### Films that contain zinc, calculated band gap and surface energy

For 17 films that contain zinc, the band gap and surface energy were calculated with PBEsol using Quantum ESPRESSO. The results are given below.

```
crystal             crystal structure    film  band gap (eV)  surface energy (J/m²)
ZnBe3O4(110)                     Amm2   5.1 Å            3.0                  1.263
ZnCdHgTe3(010)                   Imm2   9.0 Å            1.1                  0.245
Zn2Cd3Se2S3(11-20)                R3m   8.1 Å            1.7                  0.403
Zn4HgTe5(11-20)                   R3m   6.5 Å            1.4                  0.299
MgZn3O4(100)                     Imm2   3.5 Å            1.7                  1.110
ZnCoRuGe(110)                   F-43m   8.2 Å            0.0                  1.844
LiZn(111)                       Fd-3m  14.0 Å            0.0                  0.773
Zn5Te4Se(11-20)                   R3m   6.4 Å            1.5                  0.349
ZnGaPS(11-20)                     R3m   5.7 Å            1.1                  0.748
ZnCd3Se4(010)                      Cm   4.2 Å            2.2                  0.270
ZnAu3(111)                 Cu3Au type   9.3 Å            0.0                  0.929
MgZn2S3(100)                    I-4m2   5.8 Å            2.5                  0.592
YZnPO(11-20)                     R-3m   7.7 Å            1.4                  1.058
Zn5TeS4(100)                    I-4m2   7.8 Å            1.4                  0.426
ZnCd3Te4(010)                      Cm   6.8 Å            1.9                  0.253
MgZnHg3Te5(100)                  Imm2   9.1 Å            1.0                  0.223
ZnCdO2(100)                    Pmn2_1   8.5 Å            0.7                  0.837
```

The surface energy and the band gap show no clear relation in this table. At 1.844 J/m², the surface energy of ZnCoRuGe(110) is the highest in the set. That of MgZnHg3Te5(100), 0.223 J/m², is the lowest. Crystals that contain tellurium, 6 in number, average a surface energy of 0.299 J/m². The rest average 0.893 J/m².